### Electron affinity, minimum direct gap and ionisation energy for a set of films with (10-10) faces

The following table covers 16 films with (10-10) faces. The electron affinity, minimum direct gap and ionisation energy given there were calculated in Quantum ESPRESSO with PBE.

\begin{tabular}{lrrrrr}
\hline
crystal & crystal structure & film & electron affinity (eV) & minimum direct gap (eV) & ionisation energy (eV) \\
\hline
Y2Sc4Al3N9(10-10) & – & 8 Å, Y at the surface & 2.6 & 0.515 & 3.072 \\
Sc2AlN3(10-10) & – & 8 Å, Sc at the surface & 3.1 & 0.832 & 3.903 \\
LiZnSb(10-10) & P6\_3mc & 11.6 Å & 4.0 & 0.582 & 4.160 \\
VGaC2(10-10) & P6\_3mc & 11.4 Å & 3.7 & 0.202 & 3.869 \\
GaN(10-10) & – & 11 Å, Ga at the surface & 4.2 & 1.539 & 5.672 \\
ZnS(10-10) & P6\_3mc & 6.7 Å & 3.8 & 2.125 & 5.937 \\
Si(10-10) & P6\_3/mmc & 16.7 Å, H-capped & 3.8 & 0.638 & 4.487 \\
AlN(10-10) & wurtzite & 13.5 Å & 3.0 & 2.778 & 5.635 \\
InAs(10-10) & – & 8 Å, As at the surface & 4.1 & 0.784 & 4.920 \\
InP(10-10) & wurtzite & 7.3 Å & 4.0 & 1.171 & 5.221 \\
Li4ICl3(10-10) & – & 14 Å, I at the surface & 2.2 & 3.481 & 5.685 \\
SiC(10-10) & P6\_3mc & 5.4 Å, H-capped & 1.9 & 3.179 & 5.120 \\
Li3Al2GaO6(10-10) & P31m & 4.6 Å & 3.7 & 2.271 & 6.009 \\
SiO2(10-10) & R32 & 4.6 Å & 3.4 & 3.692 & 7.082 \\
GeC(10-10) & wurtzite & 8.4 Å, H-capped & 1.7 & 2.716 & 4.465 \\
Zn4TeS3(10-10) & – & 13 Å, Te at the surface & 3.7 & 0.765 & 4.460 \\
\hline
\end{tabular}

There is a general tendency for the ionisation energy to be higher where the minimum direct gap is larger. This does not hold for SiC(10-10) and ZnS(10-10). The minimum direct gap of SiC(10-10) is larger, at 3.179 eV against 2.125 eV, but its ionisation energy is lower, at 5.120 eV against 5.937 eV. The minimum direct gap is largest for SiO2(10-10) and smallest for VGaC2(10-10), at 3.692 eV and 0.202 eV.